Calculated mean nearest-neighbour distance and density of crystals that contain nitrogen

Calculations with r2SCAN+D3(BJ)+SOC in the unnamed plane-wave code provided the mean nearest-neighbour distance and density for the 17 crystals that contain nitrogen in the following table. From the formula alone follows the mean atomic mass, so this column is not a calculated result.

```
crystal	mean nearest-neighbour distance (Å)	density (g/cm³)	mean atomic mass (u)
NbN (NiAs type)	2.202	8.423	53.46
TaN (NiAs type)	2.201	15.436	97.48
ZrNb2CN2 (I4/mmm)	2.196	7.758	52.84
Ta5Nb3N8 (Amm2)	2.195	12.798	80.97
ZrHfTi2N4 (Pmm2)	2.173	8.283	52.68
HfTi2TaN4 (Pmm2)	2.151	10.406	63.90
TiNb2CN2 (I4/mmm)	2.120	7.216	45.62
Sn3N4 (Fd-3m)	2.113	7.490	58.88
HfTi2VN4 (Pmm2)	2.112	8.159	47.65
Nb2VCN2 (I4/mmm)	2.090	7.450	46.13
Sn3N4 (I-43d)	2.049	6.675	58.88
Sn3N4 (P6_3/m)	2.025	5.927	58.88
AlBSbN (P-6m2)	1.993	4.228	43.39
InAlN2 (Pmn2_1)	1.940	5.588	42.45
AlBAsN (P-6m2)	1.868	3.365	31.68
ZnBeGe2N4 (I-4)	1.835	5.649	34.46
AlBPN (P-6m2)	1.818	2.329	20.69
```

In general, a higher density goes with a larger mean nearest-neighbour distance in this table, though not in every case. Compared with ZrNb2CN2, HfTi2TaN4 has the higher density (10.406 g/cm³ against 7.758 g/cm³), but its mean nearest-neighbour distance, 2.151 Å, is smaller than the 2.196 Å of ZrNb2CN2. The mean nearest-neighbour distance rises steadily along AlBPN 1.818 Å, AlBAsN 1.868 Å, AlBSbN 1.993 Å, where a single element is replaced by the next one down its group.